# Volume per atom and density across crystals of space group Fm-3m that contain nitrogen

Here we give the volume per atom and density for 13 crystals of space group Fm-3m that contain nitrogen. These are calculated values, obtained with PBE in VASP 6.6.1. Keep in mind that the mean atomic mass is taken from the formula and is not an output of the calculations.

```
crystal      mean atomic mass (u)  volume per atom (Å³)  density (g/cm³)
K2ScZnC6N6                  21.54                 22.31              1.6
K2MgGaC6N6                  20.52                 20.37              1.7
Ca2TiAlC6N6                 19.44                 18.21              1.8
Rb2ScCdC6N6                 30.28                 24.74              2.0
SiH8N2F6                    10.48                  8.50              2.0
B6N                         11.27                  7.44              2.5
Ba2MgAlC6N6                 30.13                 18.61              2.7
C7N                         12.26                  7.51              2.7
Sr2AlPtC6N6                 34.59                 19.66              2.9
MgGaTl2C6N6                 41.18                 20.80              3.3
MgTl2PtC6N6                 49.02                 20.14              4.0
YNb3N6                      45.17                 13.77              5.4
La3N                       107.68                 23.24              7.7
```

The density ranges from 1.6 g/cm³ for K2ScZnC6N6 to 7.7 g/cm³ for La3N. Sorting the table by density shows the mean atomic mass mostly increasing along with it.

The trend has exceptions. B6N has a higher density than K2ScZnC6N6 (2.5 g/cm³ against 1.6 g/cm³), yet its mean atomic mass, 11.27 u, is lower than that of K2ScZnC6N6, 21.54 u. The lower density of K2ScZnC6N6 despite its heavier atoms comes from the room they occupy. Each atom takes up 22.31 Å³, compared with 7.44 Å³ in B6N. The tendency fails for C7N and Rb2ScCdC6N6 as well. Although C7N is the one with the higher density, at 2.7 g/cm³ versus 2.0 g/cm³, its mean atomic mass of 12.26 u is lower than the 30.28 u of Rb2ScCdC6N6. One might expect Rb2ScCdC6N6 to be denser than C7N, since its atoms are heavier. They also take up more room, however (24.74 Å³ per atom against 7.51 Å³), and this outweighs the extra mass. The 9 crystals that contain carbon have a mean density of 2.5 g/cm³, compared with 4.4 g/cm³ for the rest.